The table lists minimum direct gaps for 19 crystals that contain arsenic, calculated with HSE06@PBE in GPAW. The geometries are those relaxed beforehand with PBEsol. The mean atomic mass is not a calculated result. It follows from the formula.

| crystal | structure | mean atomic mass (u) | minimum direct gap (eV) |
|---|---|---|---|
| Ba4As2O | I4/mmm | 102 | 1.266 |
| In7As3P4 | Cm | 82 | 0.845 |
| In3AsP2 | Imm2 | 80 | 0.932 |
| Al2Ga2Sb3As | Fmm2 | 79 | 1.155 |
| Al3In2Sb2As3 | Cm | 78 | 1.292 |
| Ag6AsPS6 | R3 | 68 | 2.433 |
| Ga2In2AsP3 | Pmm2 | 67 | 1.332 |
| Al2Ga4SbAs4P | C2 | 65 | 1.307 |
| Ga2InAsP2 | I-4m2 | 65 | 1.561 |
| Al2In3As2P3 | Cm | 64 | 1.682 |
| ZnSiAs2 | I-42d | 61 | 1.755 |
| LiAsSe2 | C2/m | 60 | 0.318 |
| Al5InAs6 | Cm | 58 | 2.276 |
| Al2GaAs2P | Imm2 | 51 | 2.282 |
| Al3Ga2As3P2 | Cm | 51 | 2.541 |
| Al2Ga3AsP4 | Cm | 46 | 2.576 |
| LiMgAs | Pnma | 35 | 1.983 |
| AlAsO4 | I-4 | 28 | 6.382 |
| LiAsO3 | R-3c | 26 | 4.253 |

The minimum direct gap ranges from 0.318 eV for LiAsSe2 to 6.382 eV for AlAsO4. Crystals with a higher mean atomic mass tend to have a smaller minimum direct gap.

Not every pair follows the rule. The mean atomic mass of Ag6AsPS6 is higher than that of LiAsSe2, 68 u against 60 u, yet its minimum direct gap, 2.433 eV, is larger than that of LiAsSe2, 0.318 eV. The 3 crystals that contain oxygen have a mean minimum direct gap of 3.967 eV, the rest 1.642 eV.